**Computed Poisson's ratio, transverse speed of sound, bulk modulus and elastic constant C11 of crystals of three elements**

The following table holds the Poisson's ratio, transverse speed of sound, bulk modulus and elastic constant C11 of 12 crystals of three elements. Each value was obtained from a PET-OMat-S calculation in UPET.

| crystal | Poisson's ratio | transverse speed of sound (km/s) | bulk modulus (GPa) | C11 (GPa) |
|---|---|---|---|---|
| TiCo2W (P4/mmm) | 0.38 | 2.248 | 212.4 | 342.77 |
| HfTa3C4 (P4/mmm) | 0.23 | 3.671 | 290.2 | 529.23 |
| NbVO4 (I4_1md) | 0.32 | 3.945 | 193.9 | 405.20 |
| Li2TlPb (Heusler) | 0.29 | 1.346 | 30.7 | 48.26 |
| Ti2NiW (P4/mmm) | 0.36 | 2.348 | 163.8 | 231.62 |
| CoRhRu (I4mm) | 0.23 | 3.570 | 216.1 | 427.36 |
| La3CoBr3 (Pm-3m) | 0.28 | 2.089 | 45.0 | 94.43 |
| Nb3Co7W3 (R3m) | 0.30 | 2.974 | 224.6 | 382.85 |
| LiAl2Ir (Heusler) | 0.30 | 2.819 | 135.2 | 169.32 |
| ZrCo6Si6 (P6/mmm) | 0.25 | 4.373 | 202.4 | 349.49 |
| LuFe4P12 (Im-3) | 0.19 | 4.617 | 151.6 | 312.83 |
| NiPt2Rh (P3m1) | 0.39 | 1.807 | 221.8 | 354.25 |

The elastic constant C11 is highest for HfTa3C4 (529.23 GPa). It is lowest for Li2TlPb (48.26 GPa). The elastic constant C11 and the bulk modulus mostly rise together in this table. One exception is NbVO4. Its elastic constant C11 of 405.20 GPa exceeds the 342.77 GPa of TiCo2W, but its bulk modulus (193.9 GPa) is lower than that of TiCo2W (212.4 GPa). A further exception appears when CoRhRu is compared with Nb3Co7W3. Here CoRhRu shows the higher elastic constant C11 (427.36 GPa against 382.85 GPa). Yet its bulk modulus of 216.1 GPa is lower than the 224.6 GPa found for Nb3Co7W3.